Calculated mean nearest-neighbour distance and surface energy for films that contain lead

For 10 films that contain lead, the mean nearest-neighbour distance and surface energy below were calculated with PET-OMAD-S in UPET 0.3.1.

| crystal | crystal structure | film | mean nearest-neighbour distance (Å) | surface energy (J/m²) |
|---|---|---|---|---|
| BaHgPb(001) | C2/m | 6.1 Å | 3.1801 | 0.37 |
| Pb3SeS2(001) | Immm | 12.7 Å | 2.7992 | 0.41 |
| SnPbTeS(11-20) | R3m | 6.5 Å | 2.7447 | 0.47 |
| SnPbTeSe(11-20) | R3m | 6.6 Å | 2.8202 | 0.48 |
| SiGe2Pb(11-20) | P3m1 | 6.3 Å | 2.4977 | 0.69 |
| GeSnPb3C3(11-20) | P3m1 | 9.9 Å | 2.2706 | 0.87 |
| Si5Pb(11-20) | P3m1 | 6.0 Å | 2.3775 | 0.88 |
| TaPbSe2(11-20) | P-6m2 | 3.4 Å | 2.6301 | 0.91 |
| RuPb2(100) | rutile | 10.1 Å | 2.6645 | 0.99 |
| Ca2PbO4(010) | Pbam | 5.0 Å | 2.1761 | 1.12 |

Where the surface energy is higher, the mean nearest-neighbour distance is mostly smaller. One exception: RuPb2(100) has a higher surface energy than GeSnPb3C3(11-20) (0.99 J/m² against 0.87 J/m²), while its mean nearest-neighbour distance is larger (2.6645 Å against 2.2706 Å). The mean nearest-neighbour distance ranges from 2.1761 Å for Ca2PbO4(010) to 3.1801 Å for BaHgPb(001).